Below are 11 point defects in crystals that contain tin. The substitution energy and change in volume per atom in the table come from PET-MAD-S 1.6 calculations run in UPET 0.3.1.

```json
[
  {"crystal": "PbSnS2", "crystal structure": "P4/mmm", "defect": "Bi-doped, cell of 32 atoms", "substitution energy (eV)": 1.08, "change in volume (%)": -0.018},
  {"crystal": "Ba2TiSnO6", "crystal structure": "Fm-3m", "defect": "Sc-doped, cell of 40 atoms", "substitution energy (eV)": 0.86, "change in volume (%)": 1.752},
  {"crystal": "ZnCdSn2O6", "crystal structure": "R3", "defect": "Sb-doped, cell of 40 atoms", "substitution energy (eV)": 0.74, "change in volume (%)": 0.276},
  {"crystal": "GaPt6Sn", "crystal structure": "P4/mmm", "defect": "Sb-doped, cell of 32 atoms", "substitution energy (eV)": 0.61, "change in volume (%)": 0.867},
  {"crystal": "Ge3Sn", "crystal structure": "P3m1", "defect": "Sb-doped, cell of 36 atoms", "substitution energy (eV)": 0.33, "change in volume (%)": 1.694},
  {"crystal": "Si3GeSn", "crystal structure": "R3m", "defect": "Sb-doped, cell of 30 atoms", "substitution energy (eV)": 0.24, "change in volume (%)": 0.066},
  {"crystal": "Si8Ge3Sn", "crystal structure": "P3m1", "defect": "P-doped, cell of 36 atoms", "substitution energy (eV)": 0.22, "change in volume (%)": -0.131},
  {"crystal": "AuPdSn8", "crystal structure": "C222", "defect": "Sb-doped, cell of 30 atoms", "substitution energy (eV)": 0.13, "change in volume (%)": 0.147},
  {"crystal": "Si5Ge6Sn", "crystal structure": "P31m", "defect": "P-doped, cell of 36 atoms", "substitution energy (eV)": 0.13, "change in volume (%)": -0.590},
  {"crystal": "BeSnAs2", "crystal structure": "R3m", "defect": "In-doped, cell of 28 atoms", "substitution energy (eV)": -0.23, "change in volume (%)": -0.190},
  {"crystal": "Si3Sn2", "crystal structure": "R-3m", "defect": "Al-doped, cell of 30 atoms", "substitution energy (eV)": -0.23, "change in volume (%)": -1.561}
]
```

Al-doped Si3Sn2 sits at the low end with a change in volume per atom of −1.561 %, and Sc-doped Ba2TiSnO6 at the high end with 1.752 %. There is a tendency for the substitution energy to be higher where the change in volume per atom is larger. The trend breaks for Sb-doped Ge3Sn and Bi-doped PbSnS2. Although Sb-doped Ge3Sn has the larger change in volume per atom of the two (1.694 % and −0.018 %), its substitution energy is lower, at 0.33 eV against 1.08 eV.

All defects here are neutral. Their energies refer to atoms exchanged with the pure elements.